For 11 crystals that contain nitrogen, density and mean nearest-neighbour distance were calculated with PET-OMat-S+D3(BJ) using UPET. The results are tabulated below. Unlike the other columns, the mean atomic mass comes from the formula alone.

| crystal | structure | mean atomic mass (u) | density (g/cm³) | mean nearest-neighbour distance (Å) |
|---|---|---|---|---|
| Hf2N2O | C2/m | 80 | 11.35 | 2.11 |
| MgSiN2 | R3m | 20 | 3.10 | 1.78 |
| Lu2In3N5 | Immm | 76 | 9.84 | 2.33 |
| In8P3N5 | P3m1 | 68 | 5.90 | 2.27 |
| Ga3InN4 | P-43m | 48 | 6.31 | 1.99 |
| AlIn3N4 | Cm | 53 | 6.22 | 2.03 |
| AlGaIn2N4 | P1 | 48 | 5.98 | 1.97 |
| Al2Ga3N5 | Cm | 33 | 5.00 | 1.91 |
| Hf3Si3N8 | C2 | 52 | 7.49 | 1.80 |
| AlGa2N3 | Cmc2_1 | 35 | 5.18 | 1.91 |
| AlGa4In2N7 | Imm2 | 45 | 6.04 | 1.99 |

In most cases, the density increases as the mean atomic mass does. In8P3N5 departs from this. Its mean atomic mass is higher than that of Ga3InN4 (68 u against 48 u), yet its density is lower (5.90 g/cm³ against 6.31 g/cm³).

The larger volume per atom of In8P3N5, 19.03 Å³ against 12.50 Å³ for Ga3InN4, explains why it is less dense than Ga3InN4 although its atoms are heavier. The highest density is found for Hf2N2O and the lowest density for MgSiN2, at 11.35 g/cm³ and 3.10 g/cm³.